Values of density of states near the Fermi level, net spin moment per atom, surface energy and work function in films with (001) faces

Calculated density of states near the Fermi level, net spin moment per atom, surface energy and work function (method PBEsol, code GPAW) are tabulated for 10 films with (001) faces.

```
crystal          crystal structure    film  DOS within 0.2 eV of the Fermi level (states/eV per atom)  net moment per atom (μB)  surface energy (J/m²)  work function (eV)
MnSe(001)                rock salt   5.2 Å                                                       0.51                       2.3                    0.3                4.49
FeF2(001)                   rutile   4.2 Å                                                       0.47                       1.3                    0.6                4.12
MnSe2(001)                    Pa-3  11.6 Å                                                       0.70                       0.7                    0.8                4.79
MgMnGe(001)                 P4/nmm  12.9 Å                                                       0.55                       0.6                    0.9                3.58
MnS2(001)                     Pa-3   5.4 Å                                                       0.31                       1.0                    1.0                4.78
MgFe2O3(001)                I4/mmm   6.4 Å                                                       0.81                       1.3                    1.1                3.16
MnAl2ReSn2(001)              P-4m2  12.2 Å                                                       0.42                       0.5                    1.1                4.61
CoPt(001)                     Pmma  13.7 Å                                                       1.15                       1.2                    2.1                5.38
CoRh(001)                     P2/m  18.9 Å                                                       1.52                       1.0                    2.3                5.12
Fe2Si(001)                  I4/mmm   4.4 Å                                                       1.08                       1.4                    3.1                4.66
```

Sorting by density of states near the Fermi level leaves the net spin moment per atom without a recognizable pattern. Of all entries, the net spin moment per atom is largest for MnSe(001), at 2.3 μB, and smallest for MnAl2ReSn2(001), at 0.5 μB.